Results for crystals of space group Cmmm: net spin moments per atom

The net spin moments per atom shown here for 7 crystals of space group Cmmm come from r2SCAN calculations run in VASP 6.6.1. The crystal structures had been relaxed with PBE+U before these calculations. The mean atomic mass is not a calculated result but follows from the formula.

```json
[
  {"crystal": "V2Cu3AgF12", "mean atomic mass (u)": 34.9, "net moment per atom (μB)": 0.18},
  {"crystal": "Sr4FeMoO8", "mean atomic mass (u)": 45.0, "net moment per atom (μB)": 0.29},
  {"crystal": "Sr4CrRuO8", "mean atomic mass (u)": 45.1, "net moment per atom (μB)": 0.00},
  {"crystal": "Sr4CoMoO8", "mean atomic mass (u)": 45.2, "net moment per atom (μB)": 0.00},
  {"crystal": "MnRh3O6", "mean atomic mass (u)": 46.0, "net moment per atom (μB)": 0.45},
  {"crystal": "BaCo2O3", "mean atomic mass (u)": 50.5, "net moment per atom (μB)": 0.00},
  {"crystal": "LiLa4NiO8", "mean atomic mass (u)": 53.5, "net moment per atom (μB)": 0.07}
]
```

There is no clear link between net spin moment per atom and mean atomic mass among these crystals.